## Crystals that contain phosphorus, calculated elastic constant C13, static permittivity, mean nearest-neighbour distance and longitudinal speed of sound

For 10 crystals that contain phosphorus, VASP calculations at the PBE level give the elastic constant C13, static permittivity, mean nearest-neighbour distance and longitudinal speed of sound shown below.

| crystal | structure | C13 (GPa) | static relative permittivity | mean nearest-neighbour distance (Å) | longitudinal speed of sound (km/s) |
|---|---|---|---|---|---|
| Al2PN | P-4m2 | 94.5 | 12.0 | 2.07 | 8.571 |
| Al4GaP5 | I-4m2 | 59.5 | 10.9 | 2.38 | 7.412 |
| Al4AsP3 | P-4m2 | 58.0 | 10.7 | 2.40 | 7.228 |
| Al4AsP3 | R3m | 39.6 | 10.7 | 2.39 | 7.225 |
| Al5As2P3 | I-4m2 | 56.1 | 10.9 | 2.41 | 6.869 |
| Mg2PCl | P3m1 | 22.9 | 14.3 | 2.51 | 5.614 |
| BaMg2P2 | P-3m1 | 27.2 | 16.3 | 2.77 | 5.603 |
| Mg2PBr | P3m1 | 22.1 | 13.2 | 2.58 | 5.053 |
| KLi2PS4 | I-42m | 18.4 | 7.5 | 2.32 | 4.988 |
| Mg4PBr5 | P-62m | 12.8 | 12.2 | 2.58 | 3.709 |

Of all entries, BaMg2P2 has the highest static permittivity (16.3) and KLi2PS4 the lowest (7.5). By and large, the crystals with the larger mean nearest-neighbour distance are also those with the higher static permittivity. Against this tendency, the mean nearest-neighbour distance of Al4AsP3 (P-4m2) exceeds that of Al2PN (2.40 Å against 2.07 Å), while its static permittivity is lower: 10.7 against 12.0. For the 4 crystals that contain magnesium, the mean static permittivity comes to 14.0. The remaining crystals give 10.4.